Summary: minimum direct gap, electron affinity and ionisation energy of films that contain aluminium

I calculated the minimum direct gap, electron affinity and ionisation energy of 7 films that contain aluminium with WC, using PySCF 2.15.1, and the values are collected below. The geometries used here had been relaxed with PBE in advance.

```
crystal             crystal structure                    film  minimum direct gap (eV)  electron affinity (eV)  ionisation energy (eV)
Al2O3(0001)                      R-3c                   4.4 Å                    3.533                     2.0                   5.553
Al2In2SbP3(11-20)                   –  8 Å, Sb at the surface                    1.382                     3.8                   5.122
AlInP2(11-20)                       –   8 Å, P at the surface                    1.721                     4.1                   5.585
Al5B5Sb2As8(11-20)                  –  9 Å, Sb at the surface                    0.760                     4.4                   4.761
AlBAs2(11-20)                       –  9 Å, As at the surface                    0.827                     4.5                   4.931
AlInSbP(11-20)                   P3m1                   6.4 Å                    0.670                     4.7                   5.000
Al5B5As8P2(11-20)                   –   9 Å, P at the surface                    0.777                     4.7                   5.045
```

Averaged over the 3 crystals that contain boron, the electron affinity is 4.5 eV, against 3.6 eV for the rest. As a tendency, the crystals whose electron affinity is larger have a smaller minimum direct gap. Compared with Al2In2SbP3(11-20), AlInP2(11-20) has a larger electron affinity (4.1 eV against 3.8 eV) and still a minimum direct gap that is larger (1.721 eV against 1.382 eV).